Using VASP with r2SCAN, the mean nearest-neighbour distance, band gap and density were calculated for 9 crystals that contain aluminium. The table below shows what came out. Unlike the other columns, the mean atomic mass needs no calculation of this kind. We can work it out from the formula alone.

```
crystal             structure  mean nearest-neighbour distance (Å)  mean atomic mass (u)  band gap (eV)  density (g/cm³)
AlGa4AsP4                  Cm                               2.3683                    50            1.8             4.04
ScAlO3       cubic perovskite                               1.9547                    24            1.8             4.23
Al2Ga4Sb3N3                Cm                               2.1152                    62            0.0             5.56
CaHfAl2O6              P4/mmm                               1.9590                    37            2.6             6.35
Ti2Al9NiPt3                R3                               2.5320                    66            0.0             6.61
Al2Co3Mo               P4/mmm                               2.4561                    54            0.0             7.74
AlIn4N5                I4/mmm                               2.1847                    56            0.7             7.75
HfAl2Ru                 F-43m                               2.7254                    83            0.3             8.88
MgAlIr2               Heusler                               2.6235                   109            0.0            13.01
```

The mean atomic mass and the mean nearest-neighbour distance tend to go together here. In most cases, a crystal whose mean atomic mass is higher also has a mean nearest-neighbour distance that is larger, although there can be exceptions. We can see an exception when we compare Al2Ga4Sb3N3 with AlGa4AsP4. Al2Ga4Sb3N3 has the higher mean atomic mass (62 u against 50 u), and yet its mean nearest-neighbour distance of 2.1152 Å is smaller than the 2.3683 Å of AlGa4AsP4.

Calculations like these cannot show whether all of the crystals can be made, and some of them have so far existed only on paper.